# Exercise: Young's modulus, effective electron mass, bulk modulus and electronic permittivity for a set of crystals of three elements

The Young's modulus, effective electron mass, bulk modulus and electronic permittivity of 14 crystals of three elements appear in the table that follows. They come from calculations with PBEsol, carried out in VASP.

| crystal | Young's modulus (GPa) | electron mass (mₑ) | bulk modulus (GPa) | electronic relative permittivity |
|---|---|---|---|---|
| Li4I3Br (Pm-3m) | 38 | 0.336 | 23.6 | 4.139 |
| NaBO2 (I-42d) | 232 | 0.547 | 152.7 | 2.808 |
| CaZn3O4 (R-3m) | 156 | 0.242 | 163.5 | 5.001 |
| Ge2N2O (Cmc2_1) | 145 | 0.321 | 79.9 | 4.105 |
| Li2ZrN2 (P-3m1) | 280 | 0.710 | 140.6 | 7.718 |
| NaLi3H4 (Pm-3m) | 75 | 0.363 | 32.6 | 4.005 |
| LiInS2 (I4_1/amd) | 89 | 0.483 | 53.5 | 7.943 |
| ZrGeO4 (I-4m2) | 149 | 0.599 | 180.1 | 4.422 |
| MgSnO3 (cubic perovskite) | 192 | 0.224 | 166.5 | 4.232 |
| Mg3AsP (P3m1) | 70 | 0.324 | 60.3 | 10.110 |
| Na4Br3F (Pm-3m) | 34 | 0.358 | 23.7 | 2.667 |
| GaAl3N4 (Pm) | 292 | 0.273 | 199.2 | 4.837 |
| ScBS3 (R-3c) | 87 | 0.795 | 78.1 | 7.891 |
| Zr2CN4 (P-3m1) | 94 | 0.795 | 170.3 | 7.055 |

With electronic permittivities of 7.943 and 7.891, LiInS2 and ScBS3 are close in electronic permittivity. Their effective electron masses, however, are 0.483 mₑ and 0.795 mₑ respectively. No clear tendency links the electronic permittivities to the effective electron masses of these crystals. If we group together the 3 crystals that contain zirconium, their effective electron masses average 0.701 mₑ. The other crystals average 0.388 mₑ.